Results for crystals of two elements: linear thermal expansion coefficient at 300 K and volume per atom

With UPET 0.3.1, the linear thermal expansion coefficient at 300 K and volume per atom were computed at the PET-OMAD-S level for 14 crystals of two elements, which are collected in the following table.

| crystal | structure | linear thermal expansion at 300 K (×10⁻⁶/K) | volume per atom (Å³) |
|---|---|---|---|
| RuB2 | Fddd | 4.0 | 8.75 |
| TiMo2 | I4/mmm | 6.3 | 15.34 |
| VW | CsCl type | 6.3 | 14.21 |
| InAs | NiAs type | 19.9 | 23.04 |
| Au3Rh | Cu3Au type | 13.1 | 15.98 |
| CsF | rock salt | 36.8 | 26.27 |
| MgTl | CsCl type | 28.6 | 23.53 |
| Mg3Sb2 | C2/m | 17.0 | 25.70 |
| NbP | I4_1md | 6.8 | 15.57 |
| SrLi | CsCl type | 29.0 | 36.47 |
| Rb2Te | antifluorite | 35.5 | 49.92 |
| MgO | wurtzite | 4.7 | 11.90 |
| Ga2Au | antifluorite | 15.3 | 18.73 |
| PtBi | NiAs type | 10.6 | 22.58 |

The volume per atom and the linear thermal expansion coefficient at 300 K largely increase together: the larger the linear thermal expansion coefficient at 300 K, the larger the volume per atom in most cases. Against this tendency, the volume per atom of InAs (23.04 Å³) is smaller than that of Mg3Sb2 (25.70 Å³), even though the linear thermal expansion coefficient at 300 K of InAs (19.9 ×10⁻⁶/K) is larger than that of Mg3Sb2 (17.0 ×10⁻⁶/K). At the upper end of the range of volume per atom lies Rb2Te with 49.92 Å³. At the lower end lies RuB2 with 8.75 Å³.